## Point defects in crystals that contain lithium compared by gap between filled and empty levels and defect formation energy

Calculations with PBE+D3(BJ) in CP2K supplied the gap between filled and empty levels and defect formation energy shown for the 7 point defects in crystals that contain lithium in this table.

| crystal | crystal structure | defect | gap between filled and empty levels (eV) | defect formation energy (eV) |
|---|---|---|---|---|
| LiInO2 | P4/nmm | Li interstitial, +1.5% biaxial strain in the (001) plane, cell of 33 atoms | 0.00 | -1.5 |
| Li2CdSiO4 | C2/m | O vacancy (5-fold site), −2.4% biaxial strain in the (001) plane, cell of 23 atoms | 1.29 | 5.3 |
| Na2Li2TeSe | R3m | Te vacancy, cell of 23 atoms | 0.73 | 3.0 |
| Li6BrCl5 | P2/m | Cl vacancy (site 2 of 3), cell of 23 atoms | 0.36 | 5.1 |
| LiAgAu2I8 | P-1 | Ag-on-Au antisite (site 1 of 2), cell of 24 atoms | 0.07 | 0.1 |
| LiSbTe2 | R-3m | Sb-on-Te antisite, −1% biaxial strain in the (0001) plane, cell of 28 atoms | 0.00 | 0.9 |
| LiHO | – | H vacancy, sheet, cell of 23 atoms | 1.16 | 2.9 |

The gap between filled and empty levels and the defect formation energy move largely in step, and a higher defect formation energy is found mostly among the crystals whose gap between filled and empty levels is larger. Among the crystals that break the pattern are the H vacancy in LiHO and the Cl vacancy in Li6BrCl5, where a larger gap between filled and empty levels for the H vacancy in LiHO (1.16 eV against 0.36 eV) goes with a lower defect formation energy (2.9 eV against 5.1 eV). The defect formation energy ranges from -1.5 eV for the Li interstitial in LiInO2 to 5.3 eV for the O vacancy in Li2CdSiO4.

The energies listed are for neutral defects, with atoms exchanged against the pure elements.